### Substitution energy, distance to the site's neighbours and maximum gap near the Fermi level in a set of tin-doped crystals

In this example we look at 15 tin-doped crystals. For each of them the table gives the substitution energy, distance to the site's neighbours and maximum gap near the Fermi level, all calculated with r2SCAN using the unnamed plane-wave code.

\begin{tabular}{lrrrrr}
\hline
crystal & crystal structure & defect & substitution energy (eV) & mean distance to neighbours (Å) & max. gap near the Fermi level (eV) \\
\hline
LaAlO3 & Imma & Sn-doped, cell of 40 atoms & 7.59 & 2.01 & 4.22 \\
B3BiO6 & C2 & Sn-doped, cell of 40 atoms & 4.80 & 2.01 & 1.85 \\
ZrO2 & P4\_2/nmc & Sn-doped, cell of 48 atoms & 6.04 & 2.02 & 4.65 \\
MgGeN2 & Pna2\_1 & Sn-doped, cell of 32 atoms & 1.19 & 2.04 & 3.02 \\
BaBiO3 & R-3 & Sn-doped, cell of 30 atoms & -1.97 & 2.08 & 0.69 \\
Al2GaInN4 & P-42m & Sn-doped, +1\% biaxial strain in the (001) plane, cell of 32 atoms & 2.82 & 2.11 & 1.97 \\
SiC & P6\_3mc & Sn-doped, cell of 72 atoms & 8.65 & 2.28 & 1.21 \\
MgZn4O5 & I4/mmm & Sn-doped, cell of 50 atoms & 3.00 & 2.31 & 1.07 \\
LiRuBi2O6 & P2\_1/c & Sn-doped, cell of 40 atoms & -0.83 & 2.36 & 0.26 \\
RuP3 & P-1 & Sn-doped, cell of 48 atoms & 2.68 & 2.45 & 0.96 \\
SrAlGaS4 & P4/nbm & Sn-doped, cell of 28 atoms & 3.82 & 2.54 & 2.27 \\
AlAgS2 & P3m1 & Sn-doped, cell of 36 atoms & 2.83 & 2.63 & 1.44 \\
CdS & wurtzite & Sn-doped, cell of 48 atoms & 1.60 & 2.76 & 0.84 \\
BaCd2P2 & P-3m1 & Sn-doped, cell of 30 atoms & 1.90 & 2.83 & 0.62 \\
Pb2SeS & P4/mmm & Sn-doped, cell of 32 atoms & 0.50 & 3.02 & 0.26 \\
\hline
\end{tabular}

The distance to the site's neighbours and the maximum gap near the Fermi level generally move in opposite directions here: where the distance to the site's neighbours is larger, the maximum gap near the Fermi level is usually smaller. We should not expect the rule to hold for every pair. For Sn-doped SrAlGaS4 and Sn-doped BaBiO3, the distance to the site's neighbours values are 2.54 Å and 2.08 Å, so Sn-doped SrAlGaS4 has the larger one, but the maximum gap near the Fermi level values are 2.27 eV and 0.69 eV, and the maximum gap near the Fermi level of Sn-doped SrAlGaS4 is larger. It can also help to split the table into groups. The 4 crystals that contain sulfur have a mean distance to the site's neighbours of 2.74 Å, while the rest have a mean of 2.23 Å. The distance to the site's neighbours of Sn-doped MgGeN2 (2.04 Å) is almost equal to that of Sn-doped BaBiO3 (2.08 Å), and yet their values of maximum gap near the Fermi level are clearly apart: 3.02 eV for Sn-doped MgGeN2 and 0.69 eV for Sn-doped BaBiO3.